Computed volumes per atom for crystals that contain indium

For 14 crystals that contain indium, the volumes per atom were calculated with LDA using ABINIT, and the results are collected in the table below. It should be kept in mind that the mean atomic mass follows from the formula and is therefore not an outcome of the calculations.

| crystal | volume per atom (Å³) | mean atomic mass (u) |
|---|---|---|
| Al2InN3 (I-4m2) | 11.624 | 35 |
| Li2MgIn (Heusler) | 17.287 | 38 |
| InAlN2 (Pmn2_1) | 12.366 | 42 |
| ScInN2 (I-42d) | 14.390 | 47 |
| LiInSi (half-Heusler) | 19.142 | 50 |
| YAlIn2N4 (Cmmm) | 11.595 | 50 |
| Al2InAsP2 (I-4m2) | 22.188 | 51 |
| GaIn3N4 (P3m1) | 14.026 | 59 |
| In4AsP3 (P-43m) | 25.305 | 78 |
| In2AsP (P-4m2) | 25.959 | 84 |
| MgInAg2 (Heusler) | 17.601 | 89 |
| InAs (wurtzite) | 27.316 | 95 |
| AlIn2Sb2As (P3m1) | 29.627 | 96 |
| GaIn3Sb4 (P-43m) | 31.979 | 113 |

As a general tendency, rather than a rule, the crystals with a higher mean atomic mass are also those with a larger volume per atom. Compared with Li2MgIn, YAlIn2N4 has the higher mean atomic mass (50 u against 38 u) and nevertheless the smaller volume per atom (11.595 Å³ against 17.287 Å³), contrary to the tendency. In mean atomic mass, YAlIn2N4 and Al2InAsP2 are almost equal, at 50 u and 51 u. In volume per atom, by contrast, they differ distinctly, at 11.595 Å³ and 22.188 Å³. The 5 crystals that contain nitrogen have a mean volume per atom of 12.800 Å³, against 24.045 Å³ for the remaining crystals. The largest volume per atom in the table belongs to GaIn3Sb4, at 31.979 Å³, while the smallest is that of YAlIn2N4, at 11.595 Å³.